### Table of surface energy and mean nearest-neighbour distance for films that contain iridium

Here you will find 17 films that contain iridium, each with its surface energy and mean nearest-neighbour distance as calculated in the unnamed code at the PBEsol level.

```json
[
  {"crystal": "K4IrO4(100)", "crystal structure": "I4/m", "film": "11.7 Å", "surface energy (J/m²)": 0.54, "mean nearest-neighbour distance (Å)": 2.23},
  {"crystal": "In2Ir(110)", "crystal structure": "antifluorite", "film": "4.5 Å", "surface energy (J/m²)": 1.13, "mean nearest-neighbour distance (Å)": 2.64},
  {"crystal": "LaIrP(110)", "crystal structure": "I4_1md", "film": "7.3 Å", "surface energy (J/m²)": 1.25, "mean nearest-neighbour distance (Å)": 2.52},
  {"crystal": "IrGeP(110)", "crystal structure": "Pmn2_1", "film": "10.1 Å", "surface energy (J/m²)": 1.46, "mean nearest-neighbour distance (Å)": 2.32},
  {"crystal": "Al6Cu3Ir(11-20)", "crystal structure": "P3m1", "film": "6.2 Å", "surface energy (J/m²)": 1.48, "mean nearest-neighbour distance (Å)": 2.46},
  {"crystal": "Sc2PtIr(110)", "crystal structure": "P4/mmm", "film": "4.5 Å", "surface energy (J/m²)": 1.56, "mean nearest-neighbour distance (Å)": 2.64},
  {"crystal": "Mn2CoIrGe2(11-20)", "crystal structure": "P-6m2", "film": "8.3 Å", "surface energy (J/m²)": 1.69, "mean nearest-neighbour distance (Å)": 2.43},
  {"crystal": "CoNiIrSi6(100)", "crystal structure": "Imm2", "film": "3.8 Å", "surface energy (J/m²)": 1.70, "mean nearest-neighbour distance (Å)": 2.30},
  {"crystal": "ZnGaCuIr(100)", "crystal structure": "I-4m2", "film": "9.5 Å", "surface energy (J/m²)": 1.71, "mean nearest-neighbour distance (Å)": 2.54},
  {"crystal": "Al4CuIr(100)", "crystal structure": "I422", "film": "6.0 Å", "surface energy (J/m²)": 1.74, "mean nearest-neighbour distance (Å)": 2.46},
  {"crystal": "PtIrSiGe(010)", "crystal structure": "Pmc2_1", "film": "12.2 Å", "surface energy (J/m²)": 2.14, "mean nearest-neighbour distance (Å)": 2.41},
  {"crystal": "Al2CoIr(110)", "crystal structure": "Heusler", "film": "4.1 Å", "surface energy (J/m²)": 2.43, "mean nearest-neighbour distance (Å)": 2.51},
  {"crystal": "Co3Ni2Ir(10-10)", "crystal structure": "P-3m1", "film": "6.6 Å", "surface energy (J/m²)": 2.69, "mean nearest-neighbour distance (Å)": 2.40},
  {"crystal": "Co3IrRu2(10-10)", "crystal structure": "P-3m1", "film": "4.5 Å", "surface energy (J/m²)": 2.91, "mean nearest-neighbour distance (Å)": 2.43},
  {"crystal": "IrMo(10-10)", "crystal structure": "R-3m", "film": "6.3 Å", "surface energy (J/m²)": 3.12, "mean nearest-neighbour distance (Å)": 2.63},
  {"crystal": "RhIr3(010)", "crystal structure": "C2/m", "film": "6.8 Å", "surface energy (J/m²)": 3.25, "mean nearest-neighbour distance (Å)": 2.58},
  {"crystal": "VIr3(100)", "crystal structure": "I4/mmm", "film": "9.5 Å", "surface energy (J/m²)": 3.48, "mean nearest-neighbour distance (Å)": 2.58}
]
```

In this table, the surface energy and the mean nearest-neighbour distance show no clear relation. VIr3(100) has the highest surface energy in the table, at 3.48 J/m², and K4IrO4(100) the lowest, at 0.54 J/m².